Results for crystals that contain phosphorus: maximum zone-centre phonon frequency without LO shift, band gap, density and volume per atom

Calculated with PW91 in GPAW, the maximum zone-centre phonon frequency without LO shift, band gap, density and volume per atom of 14 crystals that contain phosphorus are collected in the table below.

| crystal | structure | max. phonon at Γ, no LO shift (cm⁻¹) | band gap (eV) | density (g/cm³) | volume per atom (Å³) |
|---|---|---|---|---|---|
| AlBPN | P3m1 | 825.82 | 1.335 | 2.951 | 11.65 |
| GaBP2 | P3m1 | 694.21 | 0.344 | 3.633 | 16.28 |
| GaAlP2 | P3m1 | 424.84 | 1.514 | 3.128 | 21.06 |
| GaP | zinc blende | 353.21 | 1.448 | 3.938 | 21.23 |
| GaP | wurtzite | 358.50 | 1.257 | 3.937 | 21.24 |
| Al2AsP | R3m | 409.35 | 1.426 | 2.998 | 22.14 |
| Al2GaInP4 | P3m1 | 431.87 | 1.057 | 3.384 | 22.23 |
| Ga2AsP | R3m | 344.80 | 0.650 | 4.522 | 22.52 |
| Ga3As2P | Imm2 | 347.06 | 0.508 | 4.701 | 22.96 |
| GaInP2 | P-4m2 | 329.86 | 0.723 | 4.330 | 23.63 |
| GaInAsP | P3m1 | 309.47 | 0.000 | 4.803 | 25.11 |
| AlGaSbP | Pmm2 | 382.76 | 0.265 | 4.116 | 25.16 |
| Sr2P2CCl2 | C2/m | 1275.86 | 1.619 | 2.764 | 27.47 |
| LaP | rock salt | 159.92 | 0.000 | 5.091 | 27.70 |

- In most pairs, the crystal with the higher density has the lower maximum zone-centre phonon frequency without LO shift.
- GaBP2 and Al2AsP run against this tendency: GaBP2 has the higher density (3.633 g/cm³ against 2.998 g/cm³), yet its maximum zone-centre phonon frequency without LO shift is higher, 694.21 cm⁻¹ against 409.35 cm⁻¹.
- Another case runs against the trend. Ga3As2P has a higher density than GaInP2, 4.701 g/cm³ against 4.330 g/cm³, but its maximum zone-centre phonon frequency without LO shift of 347.06 cm⁻¹ is higher than the 329.86 cm⁻¹ of GaInP2.
- The maximum zone-centre phonon frequency without LO shift ranges from 159.92 cm⁻¹ for LaP to 1275.86 cm⁻¹ for Sr2P2CCl2.
- Averaged over the 10 crystals that contain gallium, the maximum zone-centre phonon frequency without LO shift is 397.66 cm⁻¹, against 667.74 cm⁻¹ for the rest.

Measured volumes are usually slightly smaller than those from PW91, so its densities run slightly low.